# Crystals of space group P3m1 that contain oxygen: band gap and formation energy

We calculated band gap and formation energy for 11 crystals of space group P3m1 that contain oxygen with PBEsol, running SIESTA 5.4.2. The values follow. Mean atomic mass needs no calculation and is derived from the formula.

| crystal | band gap (eV) | formation energy (eV/atom) | mean atomic mass (u) |
|---|---|---|---|
| YAlO3 | 2.78 | -3.14 | 32.8 |
| HfSi2GeO8 | 4.32 | -2.41 | 36.3 |
| ZrSi2GeO8 | 4.38 | -2.39 | 29.0 |
| TiSi2GeO8 | 4.35 | -2.38 | 25.4 |
| Zr4Hf2CO5 | 0.00 | -2.35 | 67.8 |
| NaYSO | 3.35 | -2.09 | 40.0 |
| YAuSO | 0.25 | -1.37 | 83.5 |
| Zn5CuO6 | 0.00 | -1.36 | 40.5 |
| Li4SO3 | 0.00 | -1.33 | 13.5 |
| ZnCd2SnO4 | 0.00 | -1.08 | 59.1 |
| ZnCd2HgO4 | 0.00 | -0.96 | 69.3 |

A larger band gap tends to go with a lower formation energy, with some exceptions. The tendency fails for TiSi2GeO8 and YAlO3: band gap 4.35 eV against 2.78 eV, formation energy -2.38 eV/atom against -3.14 eV/atom. The crystal with the larger band gap, TiSi2GeO8, has the higher formation energy. The tendency likewise fails for YAuSO against Zr4Hf2CO5: a larger band gap (0.25 eV against 0.00 eV) goes with a higher formation energy (-1.37 eV/atom against -2.35 eV/atom). Split by whether they contain germanium, the crystals give mean band gaps of 4.35 eV for the 3 that do and 0.80 eV for the others. In the series TiSi2GeO8 4.35 eV, ZrSi2GeO8 4.38 eV, HfSi2GeO8 4.32 eV, one element moves down its group, and the band gap does not change in one direction.

The band gaps from PBEsol usually fall short of measured ones.